The table lists the outward shift of the neighbours, defect formation energy and maximum shift of a host atom of 17 point defects in crystals that contain silicon, calculated with PET-OMat-S+D3(BJ) in UPET.

```
crystal     crystal structure                                                                    defect  mean outward shift of neighbours (Å)  defect formation energy (eV)  max. shift of a host atom (Å)
V6PtSi                   Pm-3                                        V-on-Si antisite, cell of 32 atoms                                 0.010                          1.70                           0.01
MgZnSi2N4                  Pc                                       Zn-on-Mg antisite, cell of 32 atoms                                -0.014                          1.72                           0.03
SiGe3O8                  P2/m                         Si-on-Ge antisite (site 1 of 2), cell of 48 atoms                                -0.079                         -2.87                           0.09
SiGeSnN4                   Cm                                       Ge-on-Sn antisite, cell of 28 atoms                                -0.091                         -0.84                           0.11
SiGe3Sn2N8                R3m                                Sn vacancy (6-fold site), cell of 27 atoms                                 0.018                          6.91                           0.12
ZrBeSi                   Cmcm  Si vacancy, +0.75% biaxial strain in the (10-10) plane, cell of 23 atoms                                -0.109                          3.70                           0.14
SiSnC2                 P6_3mc                                              Sn vacancy, cell of 31 atoms                                 0.046                          5.45                           0.16
TiSiC2                   P3m1                       C vacancy (next to 1 Si and 3 Ti), cell of 35 atoms                                -0.102                          0.22                           0.16
ZnSiN2                   P3m1                       N vacancy (next to 3 Si and 1 Zn), cell of 35 atoms                                -0.052                          4.58                           0.19
RuSi                    P2_13                                       Si-on-Ru antisite, cell of 32 atoms                                 0.003                          0.10                           0.20
Si5GeN8                   I-4                                Si vacancy (site 1 of 2), cell of 27 atoms                                 0.113                         10.51                           0.20
SiC                    P6_3mc                          C-on-Si antisite (site 3 of 3), cell of 48 atoms                                -0.190                          3.18                           0.22
Si4PbC5                   R3m                         Pb-on-Si antisite (site 4 of 4), cell of 30 atoms                                 0.273                          3.95                           0.28
Si3Ge3N8                   R3                                              Si vacancy, cell of 27 atoms                                 0.150                         10.11                           0.29
Si3Ge2SnN8                 Pm                                 N vacancy (site 8 of 8), cell of 27 atoms                                -0.068                          3.63                           0.31
SiO2                     Ima2                                 O vacancy (site 3 of 3), cell of 35 atoms                                -0.317                          1.17                           0.32
LaNbSi2O8               I-4m2                                Si vacancy (site 1 of 2), cell of 35 atoms                                 0.398                         11.55                           0.97
```

The outward shift of the neighbours spans from -0.317 Å for the O vacancy in SiO2 to 0.398 Å for the Si vacancy in LaNbSi2O8. Crystals with a larger outward shift of the neighbours tend to have a higher defect formation energy as well. The trend does not hold for the Si-on-Ru antisite in RuSi and the Si vacancy in ZrBeSi. Although the outward shift of the neighbours of the Si-on-Ru antisite in RuSi is larger (0.003 Å compared with -0.109 Å), its defect formation energy is lower, at 0.10 eV against 3.70 eV.